Given below: substitution energy, change in volume per atom and distance to the site's neighbours of 12 point defects in crystals that contain nitrogen. All values were calculated with PET-OMat-S, using UPET.

| crystal | crystal structure | defect | substitution energy (eV) | change in volume (%) | mean distance to neighbours (Å) |
|---|---|---|---|---|---|
| TaNbVN3 | R3 | Bi-doped, cell of 24 atoms | 6.88 | 4.153 | 2.41 |
| NbN | I4_1md | Si-doped, cell of 36 atoms | 4.49 | 3.021 | 2.40 |
| NbCrN | P4/nmm | Sb-doped, cell of 24 atoms | 4.98 | 2.407 | 2.41 |
| YN | rock salt | Se-doped, cell of 54 atoms | 1.27 | 2.195 | 2.66 |
| In5P3N2 | R3m | Pb-doped, cell of 30 atoms | 1.06 | 1.004 | 2.26 |
| Sc5GaN6 | C2/m | Sn-doped, cell of 24 atoms | 5.27 | 0.802 | 2.25 |
| Ta2NbN3 | P-62c | Hf-doped, cell of 36 atoms | -1.19 | 0.568 | 2.23 |
| Ti3CrN4 | P4/mmm | C-doped, cell of 32 atoms | 1.64 | 0.444 | 2.11 |
| TaNb2N3 | P-6m2 | Ru-doped, cell of 24 atoms | 3.54 | -0.173 | 2.33 |
| YSc2N3 | P-3m1 | Hf-doped, cell of 24 atoms | -0.65 | -0.242 | 2.25 |
| ZrHfTi2N4 | I-4m2 | V-doped, cell of 32 atoms | 1.59 | -0.292 | 2.21 |
| ZrHfVN3 | P3m1 | W-doped, cell of 24 atoms | 3.57 | -1.602 | 2.25 |

In most cases, the crystal with the larger change in volume per atom also has the larger distance to the site's neighbours. C-doped Ti3CrN4 and W-doped ZrHfVN3 go against this. C-doped Ti3CrN4 has the larger change in volume per atom (0.444 % against -1.602 %), yet its distance to the site's neighbours is smaller: 2.11 Å against 2.25 Å. Change in volume per atom: maximum 4.153 % (Bi-doped TaNbVN3), minimum -1.602 % (W-doped ZrHfVN3). Mean change in volume per atom: 1.995 % for the 5 crystals that contain niobium, 0.330 % for the rest.